Calculated with SevenNet-l3i5 in SevenNet, the density and volume per atom of 11 crystals that contain bromine are collected in the table below. The mean atomic mass is not a calculated result but follows from the formula.

```
crystal	structure	mean atomic mass (u)	density (g/cm³)	volume per atom (Å³)
Sr2Cu3Br2O4	I4/mmm	53.61	4.7	19.1
V2PtP2Br2	C2/m	74.10	6.3	19.6
Ta2Br	C2/m	147.27	12.5	19.6
Cu2BrCl	P3m1	60.61	4.7	21.4
MgZnBr4	Cmmm	68.22	4.0	28.0
K2OsBrCl5	I4mm	58.40	3.4	28.7
Na2TaBr6	Fm-3m	78.48	4.1	31.7
Ca6As2I3Br3	P-4m2	72.19	3.7	32.7
KBr	CsCl type	59.50	3.0	33.0
CsKBr2	P4/mmm	82.95	3.6	38.4
KTlBr2	P-3m1	100.82	4.3	38.7
```

Density and volume per atom tend to move in opposite directions here: a larger volume per atom mostly comes with a lower density. Against the tendency, KTlBr2 has a larger volume per atom than K2OsBrCl5 (38.7 Å³ against 28.7 Å³) and still a density that is higher, 4.3 g/cm³ against 3.4 g/cm³.

The higher density of KTlBr2 compared with K2OsBrCl5, despite its larger volume per atom, follows from its heavier atoms: the mean atomic mass is 100.82 u for KTlBr2 and 58.40 u for K2OsBrCl5. Density being mean atomic mass over volume per atom, the heavier atoms outweigh the extra room. Of all entries, KTlBr2 has the largest volume per atom, at 38.7 Å³, and Sr2Cu3Br2O4 the smallest, at 19.1 Å³. Averaged over the 4 crystals that contain potassium, the volume per atom is 34.7 Å³. For the rest it is 24.6 Å³.